**A look at maximum gap near the Fermi level and defect formation energy across point defects in crystals that contain oxygen**

So what's in the table: 10 point defects in crystals that contain oxygen, with maximum gap near the Fermi level and defect formation energy for each, worked out using r2SCAN in VASP 6.6.1.

```
crystal    crystal structure                                      defect  max. gap near the Fermi level (eV)  defect formation energy (eV)
Li2SiO3               Cmc2_1         Li-on-Si antisite, cell of 48 atoms                                 4.5                        10.150
Sc2AlGaO6                 R3  Sc vacancy (site 1 of 2), cell of 39 atoms                                 4.1                        13.310
Hf2SiGeO8                I-4  Hf vacancy (site 1 of 2), cell of 23 atoms                                 3.4                        17.913
AlGaO3                   R32   O vacancy (site 2 of 2), cell of 39 atoms                                 3.1                         6.805
MgO                 wurtzite           Cu interstitial, cell of 49 atoms                                 2.6                         5.603
HfNb2O6             P4_2/mnm                Hf vacancy, cell of 35 atoms                                 2.2                         4.651
ScBiSO2                P-6m2         Sc-on-Bi antisite, cell of 30 atoms                                 2.2                        -5.991
MgZn5O6                   R3  Zn vacancy (site 2 of 3), cell of 23 atoms                                 1.8                         6.286
WO3                  P-42_1m           Li interstitial, cell of 33 atoms                                 1.1                        -2.398
MnNiHO3               Cmc2_1                Ni vacancy, cell of 23 atoms                                 0.7                         2.673
```

In most cases, a crystal with a larger maximum gap near the Fermi level also has a higher defect formation energy. It doesn't hold for the Li-on-Si antisite in Li2SiO3 compared with the Hf vacancy in Hf2SiGeO8. Its maximum gap near the Fermi level is larger (4.5 eV against 3.4 eV), yet its defect formation energy, at 10.150 eV, is lower than that of the Hf vacancy in Hf2SiGeO8, at 17.913 eV. The Sc-on-Bi antisite in ScBiSO2 and the Ni vacancy in MnNiHO3 don't follow it either: the Sc-on-Bi antisite in ScBiSO2 has the larger maximum gap near the Fermi level, 2.2 eV to 0.7 eV for the Ni vacancy in MnNiHO3, but a defect formation energy of -5.991 eV, which is lower than the 2.673 eV of the Ni vacancy in MnNiHO3. The highest defect formation energy in the table belongs to the Hf vacancy in Hf2SiGeO8, at 17.913 eV, and the lowest to the Sc-on-Bi antisite in ScBiSO2, at -5.991 eV. All defects are taken as neutral. Their energies refer to exchanging atoms with the pure elements.